Using r2SCAN in VASP 6.6.1, we calculated the formation energy and band gap of 9 crystals of three elements, and the results are listed below.

```
crystal   structure  formation energy (eV/atom)  band gap (eV)
HfTiO4         Pmmn                       −3.52          2.701
Mg2SnF6       P-62m                       −3.20          4.372
HfSn3O8        C222                       −2.32          3.180
NiSnO3          R3c                       −1.60          1.407
Sr3Ga2S6     I4/mmm                       −1.58          0.000
In6Br5Cl       C2/m                       −0.82          1.319
Zn2HgTe3       P3m1                       −0.42          0.653
NbAl6Mo2       C222                       −0.16          0.000
Co4SiGe       P-6m2                       −0.06          0.000
```

On average, the band gap is 2.986 eV for the 3 crystals that contain tin, and 0.779 eV for the others. Crystals with a higher formation energy tend to have a smaller band gap, though there are exceptions. Counterexample: Zn2HgTe3, formation energy −0.42 eV/atom, band gap 0.653 eV, against Sr3Ga2S6, formation energy −1.58 eV/atom, band gap 0.000 eV. The formation energy is higher for Zn2HgTe3, the band gap larger.